Table of gap between filled and empty levels and maximum atomic spin moment for point defects in crystals that contain oxygen

Below are the gap between filled and empty levels and maximum atomic spin moment of 16 point defects in crystals that contain oxygen. The calculations used PBE+U as implemented in SIESTA. Structure relaxation was done separately, with PBEsol, before these runs.

```
crystal       crystal structure                                                            defect  gap between filled and empty levels (eV)  max. spin moment of an atom (μB)
Fe3PO7                      R3m                                 Cu interstitial, cell of 34 atoms                                      0.03                              4.26
InFe3O6                      R3                         O vacancy (site 2 of 2), cell of 39 atoms                                      0.19                              4.17
CuCrO2                     C2/m                                        Sc-doped, cell of 32 atoms                                      1.99                              2.79
LiTaGeO5                   C2/c                                        Co-doped, cell of 32 atoms                                      0.94                              2.07
Ni2SiO4                  spinel                                                            25% Ga                                      0.00                              1.72
NiO                        R-3m                                        Cu-doped, cell of 28 atoms                                      0.00                              1.67
K2NiO2                   I4/mmm  H-doped, −1% biaxial strain in the (001) plane, cell of 25 atoms                                      1.07                              1.40
LaAuO2                     R-3m                                                            25% Ni                                      0.00                              0.92
LaScO3                     Pnma                                                            25% Ti                                      1.53                              0.82
CaCO3                      R-3c                                                          16.7% Cu                                      1.97                              0.73
NbVO5                        Cc                                                              5% N                                      0.83                              0.66
CuPb2H4Cl2O4               P4mm                        Cl vacancy (4-fold site), cell of 25 atoms                                      0.00                              0.41
ZrHfO4                   I4_1/a                                        Cu-doped, cell of 24 atoms                                      0.39                              0.35
Ba3SiO5                  I4/mcm                                        Sb-doped, cell of 36 atoms                                      0.55                              0.27
Li4CrMoO8                  Amm2                        Li vacancy (site 2 of 3), cell of 27 atoms                                      0.00                              0.23
Li4GeO4                    Cmcm                                        Al-doped, cell of 36 atoms                                      0.00                              0.22
```

In this table the maximum atomic spin moment and the gap between filled and empty levels show no clear relation.